Point defects in crystals that contain palladium and their calculated maximum shift of a host atom, outward shift of the neighbours and defect formation energy

Listed below are 7 point defects in crystals that contain palladium together with their maximum shift of a host atom, outward shift of the neighbours and defect formation energy. These quantities were computed at the SevenNet-0 level, and SevenNet was used for all calculations.

| crystal | crystal structure | defect | max. shift of a host atom (Å) | mean outward shift of neighbours (Å) | defect formation energy (eV) |
|---|---|---|---|---|---|
| CuPd2Sn | P4/mmm | Cu vacancy, cell of 31 atoms | 0.078 | -0.01 | 0.179 |
| PdPt3Si4 | Pm | Si vacancy (site 2 of 4), cell of 31 atoms | 0.112 | 0.03 | 0.545 |
| Cu3Pd | P4/mmm | Pd-on-Cu antisite (site 2 of 2), −2% biaxial strain in the (001) plane, cell of 32 atoms | 0.070 | 0.03 | 0.147 |
| Ni2Pd | P-3m1 | Pd-on-Ni antisite, cell of 27 atoms | 0.093 | 0.04 | -0.166 |
| Ni3PdRu4Si4 | Pm | Pd-on-Si antisite (next to 2 Ni, 2 Pd and 5 Ru), cell of 24 atoms | 0.191 | 0.10 | 2.261 |
| AlPd | CsCl type | Pd-on-Al antisite, cell of 32 atoms | 0.128 | 0.13 | 2.217 |
| Na4CuPdF8 | P-1 | F vacancy (site 3 of 4), cell of 27 atoms | 0.971 | 0.70 | 2.549 |

Of all entries, the F vacancy in Na4CuPdF8 shows the highest defect formation energy (2.549 eV) and the Pd-on-Ni antisite in Ni2Pd the lowest (-0.166 eV). A tendency for the defect formation energy to be higher in crystals whose maximum shift of a host atom is larger can be seen in the table. An exception is found for the Pd-on-Ni antisite in Ni2Pd and the Cu vacancy in CuPd2Sn. The maximum shift of a host atom of the Pd-on-Ni antisite in Ni2Pd is larger (0.093 Å against 0.078 Å), yet its defect formation energy is lower (-0.166 eV against 0.179 eV).